# Crystals that contain magnesium compared by band gaps

We calculated the band gaps of 20 crystals that contain magnesium with PBE in CP2K, and the results are listed below. The atomic positions and cell shapes were relaxed in advance, using LDA. We did not calculate the mean atomic mass. It is simply worked out from the chemical formula.

```
crystal             mean atomic mass (u)  band gap (eV)
MgSiO3 (R-3)                        20.1            6.5
MgAg4Pt4Pb3 (Pmm2)                 154.8            0.0
Mg2SeS (R3m)                        39.9            2.7
MgZn3CdS5 (R3m)                     49.3            1.8
SrMg2 (P6_3/mmc)                    45.4            0.0
Mg8SeS7 (P3m1)                      31.1            2.9
MgCdGe2O4 (P4mm)                    43.2            0.6
MgSn2O5 (Cmcm)                      42.7            2.2
MgCdW2O8 (P2)                       52.7            3.2
MgZnF4 (Cmmm)                       27.6            5.1
Mg2PtSi (P6_3/mmc)                  67.9            0.0
MgTi2O5 (Cmcm)                      25.0            2.9
MgSnO3 (R-3)                        38.2            3.0
MgZnO2 (Fd-3m)                      30.4            2.9
MgZn4S5 (R3m)                       44.6            2.4
MgZnO2 (Cmmm)                       30.4            2.0
MgZn5Se6 (P3m1)                     68.8            1.6
Mg2TiGeO6 (R3)                      26.5            3.4
Mg3Ag4Pt4Pb (Pmm2)                 124.3            0.0
BaMg2 (P6_3/mmc)                    62.0            0.0
```

If we split the table, the 3 crystals that contain platinum come to a mean band gap of 0.0 eV, against 2.5 eV for all others. On the whole, crystals with a larger band gap have a lower mean atomic mass, though not every pair follows this. Not all crystals follow this pattern. The band gap is larger for MgCdW2O8 (3.2 eV) than for MgZnO2 (Cmmm) (2.0 eV), whereas the mean atomic mass of MgCdW2O8 (52.7 u) is higher than that of MgZnO2 (Cmmm) (30.4 u). Band gaps from PBE are typically smaller than measured band gaps.